The table lists the minimum direct gaps of 10 crystals of four elements, calculated with HSE06 in VASP 6.6.1. Before these calculations, the structures had been relaxed using PBEsol. The mean atomic mass column is derived from the formula, not from the calculations.

\begin{tabular}{lrr}
\hline
crystal & minimum direct gap (eV) & mean atomic mass (u) \\
\hline
SrCa2P2O8 (R-3m) & 7.49 & 27.52 \\
ScAl2GaO6 (Imm2) & 4.47 & 26.46 \\
VZn2AsO7 (C2/m) & 4.15 & 33.51 \\
Y2ScAlO6 (P4/mmm) & 4.06 & 34.57 \\
Mg2Ge2N3Cl3 (R3) & 3.11 & 34.22 \\
NbVWO8 (Cm) & 3.07 & 41.43 \\
Ca2Hf2S3O3 (Fmm2) & 2.58 & 58.13 \\
ZnIn6SiN8 (Pm) & 1.12 & 55.90 \\
MgHgTeSe (P3m1) & 0.73 & 107.87 \\
Ge4PbTe3Se2 (Cm) & 0.55 & 103.85 \\
\hline
\end{tabular}

The mean atomic mass and the minimum direct gap tend to move in opposite directions across the table. The tendency does not hold for SrCa2P2O8 and ScAl2GaO6. Although SrCa2P2O8 has a larger minimum direct gap (7.49 eV, against 4.47 eV for ScAl2GaO6), its mean atomic mass of 27.52 u is higher than the 26.46 u of ScAl2GaO6. Splitting the table, the 6 crystals that contain oxygen give a mean minimum direct gap of 4.30 eV, while the others give 1.38 eV. The largest minimum direct gap here belongs to SrCa2P2O8 (7.49 eV), and the smallest to Ge4PbTe3Se2 (0.55 eV).